The density and volume per atom of 6 crystals of four elements were computed with VASP 6.6.1, using LDA, and are shown in the following table.

| crystal | structure | density (g/cm³) | volume per atom (Å³) |
|---|---|---|---|
| TaNb3CN3 | P4mm | 10.17 | 10.483 |
| Ga3InSb2As2 | Amm2 | 5.66 | 26.285 |
| RbVMnO6 | Imma | 4.26 | 12.447 |
| NbCr2WN2 | P4/nmm | 10.71 | 10.562 |
| SrCaRu2O6 | I-42m | 6.27 | 11.278 |
| ZrHfAl4C5 | R3m | 5.70 | 11.591 |

There is a tendency for the volume per atom to be smaller when the density is higher. One exception is Ga3InSb2As2. Its density is higher than that of RbVMnO6 (5.66 g/cm³ against 4.26 g/cm³), and still its volume per atom, at 26.285 Å³, is larger than that of RbVMnO6, at 12.447 Å³. Although the atoms of Ga3InSb2As2 take up more room than those of RbVMnO6, Ga3InSb2As2 is the denser crystal. This is explained by its heavier atoms: the mean atomic mass is 89.7 u for Ga3InSb2As2 and 31.9 u for RbVMnO6. Since density is mean atomic mass over volume per atom, the heavier atoms outweigh the extra volume. Two crystals of nearly equal density, Ga3InSb2As2 at 5.66 g/cm³ and ZrHfAl4C5 at 5.70 g/cm³, have a clearly different volume per atom, namely 26.285 Å³ and 11.591 Å³. Keep in mind that such calculations cannot tell us whether every one of these crystals can actually be made. Some are known only on paper.